Computed defect formation energy, outward shift of the neighbours and maximum shift of a host atom for a set of point defects in crystals that contain sulfur

The table below lists the defect formation energy, outward shift of the neighbours and maximum shift of a host atom of 12 point defects in crystals that contain sulfur, as calculated with PET-MAD-S 1.6 in UPET.

```
crystal     crystal structure                                                    defect  defect formation energy (eV)  mean outward shift of neighbours (Å)  max. shift of a host atom (Å)
Ge4Te3S                    Cm                        Ge-on-S antisite, cell of 32 atoms                           1.4                                -0.105                           0.24
MgS                 rock salt                              Mg vacancy, cell of 31 atoms                           5.6                                 0.070                           0.07
Zn2TeS                    R3m                       Zn-on-Te antisite, cell of 28 atoms                           3.1                                -0.216                           0.43
LiYS2                    R-3m                               S vacancy, cell of 27 atoms                           4.8                                 0.171                           0.29
Sn2Pb3SeS4                 Cm         Sn-on-Pb antisite (site 3 of 3), cell of 30 atoms                           0.5                                -0.002                           0.25
Pt3Se5S                     –  Pt-on-Se antisite (site 3 of 5), sheet, cell of 27 atoms                           2.5                                 0.026                           0.04
SnPb5Se2S4               Cmmm          S-on-Pb antisite (site 3 of 3), cell of 24 atoms                           3.0                                 0.106                           0.26
Cd5HgS6                  P3m1         Hg-on-Cd antisite (site 4 of 5), cell of 36 atoms                           1.2                                 0.022                           0.04
Zn4Te2SeS               P-42m                        S-on-Se antisite, cell of 32 atoms                          -0.1                                -0.087                           0.09
Sn4SeS7                   R3m         Se-on-Sn antisite (next to 6 S), cell of 24 atoms                           2.6                                -0.012                           0.02
Re3MoTe4S4                R3m        Mo-on-Te antisite (next to 3 Re), cell of 24 atoms                           3.3                                -0.014                           0.05
In2SiS                    R3m                       In-on-Si antisite, cell of 28 atoms                           0.6                                 0.143                           0.20
```

The defect formation energy gives little indication of the outward shift of the neighbours here, since the two do not follow each other in any clear way. Among all entries, the S vacancy in LiYS2 shows the largest outward shift of the neighbours and the Zn-on-Te antisite in Zn2TeS the smallest outward shift of the neighbours, with values of 0.171 Å and -0.216 Å respectively. If the crystals that contain tellurium are taken separately, their 4 values of outward shift of the neighbours average -0.105 Å, whereas the others average 0.066 Å.

The defect energies are for neutral defects, where atoms are exchanged with the pure elements.